### Memo on Young's modulus, volume per atom and formation energy of crystals of space group I4/mmm

I ran PBEsol calculations in VASP for 12 crystals of space group I4/mmm and collected their Young's modulus, volume per atom and formation energy in the table below.

| crystal | Young's modulus (GPa) | volume per atom (Å³) | formation energy (eV/atom) |
|---|---|---|---|
| Si2Sn | 42.31 | 18.88 | 0.29 |
| Ga2InN3 | 298.06 | 10.61 | 0.00 |
| Re2Si | 412.70 | 13.44 | -0.27 |
| VAl3 | 246.75 | 14.42 | -0.29 |
| ThAl8Cu4 | 142.26 | 15.37 | -0.29 |
| Cd3PbSe2S2 | 82.83 | 22.53 | -0.49 |
| CdPb3Se2S2 | 74.71 | 25.63 | -0.50 |
| Ta2VC3 | 543.54 | 10.39 | -0.59 |
| Ca2ZnN2 | 122.09 | 15.71 | -0.81 |
| LaIr2Si2 | 266.64 | 17.24 | -1.08 |
| Bi2Cl5F | 41.82 | 35.39 | -1.17 |
| Zr2Hf3N5 | 413.76 | 11.51 | -1.98 |

I see a tendency for the Young's modulus to run against the volume per atom: where the volume per atom is larger, the Young's modulus is mostly lower. An example against the trend: LaIr2Si2 has a larger volume per atom than ThAl8Cu4, 17.24 Å³ compared with 15.37 Å³, and still a higher Young's modulus, 266.64 GPa compared with 142.26 GPa. The Young's modulus ranges from 41.82 GPa for Bi2Cl5F to 543.54 GPa for Ta2VC3.